Worked example: band gaps of crystals that contain zirconium

Using HSEsol as implemented in VASP 6.6.1, the band gaps were calculated for 15 crystals that contain zirconium. The results are shown below. A relaxation with PBE preceded these calculations and provided the crystal structures. The mean atomic mass is not a result of the calculations. It follows directly from the chemical formula.

| crystal | mean atomic mass (u) | band gap (eV) |
|---|---|---|
| ZrPtGe (half-Heusler) | 119.64 | 1.541 |
| ZrCoSb (half-Heusler) | 90.64 | 1.562 |
| ZrCrAgSe4 (P2/m) | 81.00 | 0.592 |
| ZrSnPb2O6 (Pmm2) | 72.03 | 3.333 |
| PbZrO3 (P4mm) | 69.28 | 3.097 |
| PbZrO3 (Amm2) | 69.28 | 3.606 |
| KZrCuS3 (Cmcm) | 48.34 | 1.476 |
| BaSrZrTiO6 (Pmmm) | 46.00 | 3.674 |
| ZrO2 (P2_1/c) | 41.07 | 5.145 |
| Sr2ZrTiO6 (I4/m) | 41.03 | 4.051 |
| ZrTiO4 (Pmn2_1) | 33.85 | 3.603 |
| SrZrAl2O6 (Imm2) | 32.88 | 5.054 |
| Ca2ZrTiO6 (Fm-3m) | 31.52 | 3.877 |
| ZrSiO4 (C2) | 30.55 | 6.459 |
| ZrTi3O8 (P-4m2) | 30.23 | 3.426 |

The largest band gap in the table is that of ZrSiO4, at 6.459 eV. At the other end stands ZrCrAgSe4, with 0.592 eV. If we order the crystals by mean atomic mass, the band gap mostly falls along the list. Check ZrO2 and ZrTi3O8 for yourself. ZrO2 has the higher mean atomic mass (41.07 u, against 30.23 u for ZrTi3O8), yet its band gap (5.145 eV) is larger than that of ZrTi3O8 (3.426 eV). Splitting the table helps: the 11 crystals that contain oxygen average 4.120 eV in band gap, while the others average 1.293 eV.